## Crystals of space group R3 that contain oxygen: formation energy and mean nearest-neighbour distance

Using SevenNet 0.13.0 with SevenNet-0, we computed the formation energy and mean nearest-neighbour distance of 11 crystals of space group R3 that contain oxygen. The table summarizes the results. Mean atomic masses come from the chemical formulas, not from the calculations.

\begin{tabular}{lrrr}
\hline
crystal & formation energy (eV/atom) & mean nearest-neighbour distance (Å) & mean atomic mass (u) \\
\hline
La2ScBiO6 & -2.9152 & 2.221 & 62.8 \\
TiIn3O6 & -1.9192 & 2.082 & 48.8 \\
ScIn3O6 & -2.0740 & 2.130 & 48.5 \\
LuAlGa2O6 & -2.5751 & 1.948 & 43.7 \\
AlGaIn2O6 & -1.9833 & 1.982 & 42.2 \\
Cd2SiGeO6 & -1.7295 & 1.912 & 42.2 \\
Li2NbSbO6 & -2.0967 & 1.986 & 32.5 \\
NaLiNb2O6 & -2.4625 & 1.988 & 31.2 \\
AlGaO3 & -2.3910 & 1.895 & 28.9 \\
Li2NbAsO6 & -1.9912 & 1.932 & 27.8 \\
Li2NbPO6 & -2.2094 & 1.831 & 23.4 \\
\hline
\end{tabular}

As the mean atomic mass rises, the mean nearest-neighbour distance mostly rises too, though not in every case. LuAlGa2O6 runs against this trend: its mean atomic mass is higher than that of NaLiNb2O6 (43.7 u against 31.2 u), yet its mean nearest-neighbour distance, at 1.948 Å, is smaller than the 1.988 Å of NaLiNb2O6. The series Li2NbPO6 1.831 Å, Li2NbAsO6 1.932 Å, Li2NbSbO6 1.986 Å shows the mean nearest-neighbour distance going up at each step down the group.